Calculated shear modulus, transverse speed of sound and bulk modulus of crystals that contain nickel

This table collects the shear modulus, transverse speed of sound and bulk modulus of 10 crystals that contain nickel. The values come from PET-OMat-S calculations carried out in UPET. The mean atomic mass is not a computed result. It follows from the chemical formula.

```
crystal             shear modulus (GPa)  transverse speed of sound (km/s)  mean atomic mass (u)  bulk modulus (GPa)
Al3CoNiCu (P3m1)                  61.93                              3.23                 43.69               148.6
CoNi6PdSi4Ge4 (Cm)                58.86                              2.85                 57.52               149.0
FeCoNiCu (Pmm2)                   67.57                              2.78                 59.25               164.6
NiPdSi2 (Pmm2)                    52.97                              2.74                 55.32               159.8
Co2NiPtSi4 (Pmm2)                 60.75                              2.73                 60.50               187.2
ZrNiH2 (Cmmm)                     51.58                              2.71                 37.98               142.7
VZnNi (Imm2)                      50.83                              2.56                 58.34               161.2
Ta3NiSi4 (Pm)                     65.57                              2.54                 89.24               176.4
NiW (P4/mmm)                      89.55                              2.44                121.27               241.9
AlIn3Co2Ni2 (I4mm)                35.61                              2.03                 75.84               127.2
```

Of all entries, Al3CoNiCu has the highest transverse speed of sound, at 3.23 km/s. AlIn3Co2Ni2 has the lowest, at 2.03 km/s. The transverse speed of sound and the mean atomic mass broadly move in opposite directions across the table. Compare CoNi6PdSi4Ge4 and ZrNiH2. The transverse speed of sound is higher for CoNi6PdSi4Ge4 (2.85 km/s) than for ZrNiH2 (2.71 km/s), while the mean atomic mass is higher for CoNi6PdSi4Ge4 (57.52 u) than for ZrNiH2 (37.98 u).